Films with (110) faces and their mean nearest-neighbour distance and surface energy

Set out below are the mean nearest-neighbour distance and surface energy of 15 films with (110) faces. Every value was calculated with VASP, using LDA.

```
crystal         crystal structure    film  mean nearest-neighbour distance (Å)  surface energy (J/m²)
NiPtSi2(110)                 P4mm   6.9 Å                               2.3381                  1.039
Si2N2O(110)                Cmc2_1  18.7 Å                               1.6549                  2.112
AlAs(110)             zinc blende   6.1 Å                               2.4306                  0.956
PbSe(110)               rock salt   4.4 Å                               2.7942                  0.352
LuYN2(110)                 P4/mmm   7.1 Å                               2.2981                  1.328
GaSb(110)             zinc blende  10.8 Å                               2.6113                  0.663
InCdAg(110)                  Fmmm   4.7 Å                               2.7752                  0.782
Fe2CoNiB2(110)               Fmm2   7.0 Å                               2.0116                  3.174
BP(110)               zinc blende   4.8 Å                               1.9100                  2.380
RuGe(110)               CsCl type   4.2 Å                               2.5589                  1.796
TaC(110)              zinc blende   6.7 Å                               2.0132                  2.538
Al2CuRu(110)               P4/mmm   8.5 Å                               2.5158                  1.914
MgO(110)              zinc blende   9.6 Å                               1.9146                  1.598
TiAu4(110)                   I4/m  13.6 Å                               2.7445                  1.634
ZnSnP2(110)                 I-42d   5.9 Å                               2.3597                  0.948
```

At 3.174 J/m², the surface energy of Fe2CoNiB2(110) is the highest in the table, whereas that of PbSe(110), at 0.352 J/m², is the lowest. Taken as a whole, the table shows the surface energy decreasing as the mean nearest-neighbour distance increases, albeit not in every case.

The tendency does not hold for TiAu4(110) and ZnSnP2(110). Although the mean nearest-neighbour distance of TiAu4(110) is larger (2.7445 Å as against 2.3597 Å), its surface energy of 1.634 J/m² is higher than the 0.948 J/m² of ZnSnP2(110). The tendency is also broken by RuGe(110) and NiPtSi2(110). Of the two, RuGe(110) has the larger mean nearest-neighbour distance, 2.5589 Å as against 2.3381 Å, while its surface energy (1.796 J/m²) is nonetheless higher than that of NiPtSi2(110) (1.039 J/m²).